# Calculated ionisation energy, electron affinity and band gap of films that contain aluminium

This table holds calculated values of the ionisation energy, electron affinity and band gap for 9 films that contain aluminium. All calculations used PBE+D3 and were run in VASP 6.6.1. The relaxation of the structures was carried out with PBE, before the calculations reported here.

| crystal | crystal structure | film | ionisation energy (eV) | electron affinity (eV) | band gap (eV) |
|---|---|---|---|---|---|
| Al2BiAs(11-20) | P3m1 | 12.8 Å | 4.39 | 3.766 | 0.6 |
| AlGaInAs3(100) | Imm2 | 8.3 Å | 4.98 | 3.943 | 1.0 |
| Al5Ga5In5Sb6As9(010) | – | 10 Å, Sb at the surface | 4.35 | 4.076 | 0.3 |
| AlGa2P3(100) | Imm2 | 11.7 Å | 5.46 | 4.216 | 1.2 |
| AlGa2As3(11-20) | P3m1 | 10.2 Å | 5.05 | 4.224 | 0.8 |
| Al3InSb2P2(010) | Cm | 10.6 Å | 5.14 | 4.287 | 0.9 |
| InAlN2(11-20) | P3m1 | 8.3 Å | 5.27 | 4.326 | 0.9 |
| Al3As2P(11-20) | P3m1 | 6.0 Å | 5.41 | 5.053 | 0.4 |
| Al2AsP(11-20) | R3m | 6.0 Å | 5.44 | 5.072 | 0.4 |

- The electron affinity and the ionisation energy broadly follow each other in this table: where one is larger, the other is mostly higher.
- Against the tendency, the ionisation energy of InAlN2(11-20) is lower than that of AlGa2P3(100) (5.27 eV against 5.46 eV), even though InAlN2(11-20) has the larger electron affinity (4.326 eV against 4.216 eV).
- For the 4 entries that contain phosphorus, the ionisation energy averages 5.36 eV. The remaining entries average 4.81 eV.